Each row of the table belongs to one of 6 films with (10-10) faces and shows its density of states near the Fermi level, work function and surface energy, as the unnamed code calculates them with r2SCAN+D3(BJ)-ATM.

| crystal | crystal structure | film | DOS within 0.2 eV of the Fermi level (states/eV per atom) | work function (eV) | surface energy (J/m²) |
|---|---|---|---|---|---|
| Ir3W(10-10) | P6_3/mmc | 9.5 Å | 0.6 | 5.095 | 3.402 |
| Ru2B3(10-10) | P6_3/mmc | 10.0 Å | 0.3 | 5.010 | 2.880 |
| MoN(10-10) | P6_3/mmc | 9.8 Å | 0.5 | 4.802 | 2.433 |
| Al3Pt2(10-10) | P-3m1 | 3.6 Å | 0.5 | 4.617 | 2.279 |
| CuPd3Sn4(10-10) | P-3m1 | 10.7 Å | 0.4 | 4.359 | 1.166 |
| NbS(10-10) | NiAs type | 14.1 Å | 0.6 | 4.154 | 1.162 |

The surface energy and the work function put the crystals in one and the same order. The smallest work function belongs to NbS(10-10) (4.154 eV), the largest work function to Ir3W(10-10) (5.095 eV).